## Calculated maximum atomic spin moment and volume per atom of crystals that contain cobalt

This table gives calculated maximum atomic spin moment and volume per atom for 10 crystals that contain cobalt. The calculations used PBEsol and were run in Quantum ESPRESSO.

| crystal | structure | max. spin moment of an atom (μB) | volume per atom (Å³) |
|---|---|---|---|
| Li2CoGeO4 | P2/m | 2.47 | 8.81 |
| CoNi | Pmmn | 1.75 | 10.39 |
| CoCuRh4O8 | F-43m | 2.29 | 10.79 |
| CdCo3N | Pm-3m | 0.98 | 10.85 |
| Fe3Co2Pd | P4/mmm | 2.84 | 11.74 |
| CoNiPtRu | Pmmm | 1.54 | 12.38 |
| Al2CoNi | R3m | 1.34 | 12.57 |
| FeCoPt2 | I-4m2 | 2.95 | 13.17 |
| MgCoPb2O4 | P4/mmm | 0.59 | 14.24 |
| ZnCoPb2O4 | P4/mmm | 1.80 | 14.69 |

For the crystals listed, the volume per atom varies without any clear dependence on the maximum atomic spin moment. The largest volume per atom belongs to ZnCoPb2O4 (14.69 Å³), the smallest to Li2CoGeO4 (8.81 Å³).